# Computed volume per atom, density and density of states near the Fermi level of crystals that contain bismuth

The table below lists the volume per atom, density and density of states near the Fermi level of 8 crystals that contain bismuth. All values were calculated with rSCAN in VASP.

```
crystal             structure  volume per atom (Å³)  density (g/cm³)  DOS within 0.2 eV of the Fermi level (states/eV per atom)
GaBi              zinc blende                32.188             7.19                                                       0.07
GeBi2Te2Se2              R-3m                28.882             7.42                                                       0.40
Mg3Bi              Cu3Au type                24.097             4.86                                                       0.36
AuBi                   P4/mmm                23.694            14.22                                                       0.41
CuAuSnBi                 P3m1                22.302            10.95                                                       0.42
NiCuSnBi                 P3m1                19.055             9.80                                                       0.41
CoCuSnBi                 P3m1                18.684            10.00                                                       0.59
KBiO3        cubic perovskite                14.888             6.60                                                       0.32
```

The density ranged from 4.86 g/cm³ for Mg3Bi to 14.22 g/cm³ for AuBi. Crystals with a higher density tended to have a higher density of states near the Fermi level as well. An exception to this was GaBi: its density (7.19 g/cm³) was higher than that of Mg3Bi (4.86 g/cm³), but its density of states near the Fermi level (0.07 states/eV per atom) was lower than that of Mg3Bi (0.36 states/eV per atom).